The table contains 7 crystals of space group I-42d together with their band gaps, which were calculated with r2SCAN in GPAW. The atomic positions and cell shapes came from an earlier relaxation with PBEsol. Unlike the other columns, the mean atomic mass did not come from the calculations, since it follows from the formula alone.

\begin{tabular}{lrr}
\hline
crystal & mean atomic mass (u) & band gap (eV) \\
\hline
MgSiN2 & 20.1 & 4.1 \\
MgSiP2 & 28.6 & 1.6 \\
ZnSiP2 & 38.9 & 1.5 \\
MgSiAs2 & 50.6 & 1.5 \\
GaInP2 & 61.6 & 1.7 \\
LiInTe2 & 94.2 & 2.0 \\
ZnCdTe2 & 108.2 & 1.6 \\
\hline
\end{tabular}

The band gap decreased steadily along the series MgSiN2 4.1 eV, MgSiP2 1.6 eV, MgSiAs2 1.5 eV, in which one element moved down its group. I looked for a link between mean atomic mass and band gap but found none that was clear in these data.